## Results for crystals of space group P-3m1: density of states near the Fermi level, minimum optical phonon frequency and Fermi velocity

Calculated density of states near the Fermi level, minimum optical phonon frequency and Fermi velocity for 10 crystals of space group P-3m1 are tabulated here. Method: PBE, program: GPAW 26.7.0.

| crystal | DOS within 0.2 eV of the Fermi level (states/eV per atom) | min. optical phonon at Γ (cm⁻¹) | mean Fermi velocity (×10⁵ m/s) |
|---|---|---|---|
| ZnPtSn2 | 0.41 | 74 | 8.72 |
| Cu2Pt | 0.37 | 76 | 8.02 |
| CuAuSb2 | 0.44 | 63 | 7.95 |
| GePb | 0.55 | 11 | 7.28 |
| NiPdBi2 | 0.61 | 87 | 6.41 |
| NiCu2Ag | 0.58 | 58 | 5.07 |
| CrGeTe2 | 0.36 | 69 | 4.89 |
| CoCu | 0.54 | 86 | 4.83 |
| HfGe | 0.58 | 87 | 4.32 |
| MnZnTe2 | 0.43 | 64 | 3.99 |

Across these entries the Fermi velocity and the minimum optical phonon frequency vary without a clear pattern between them.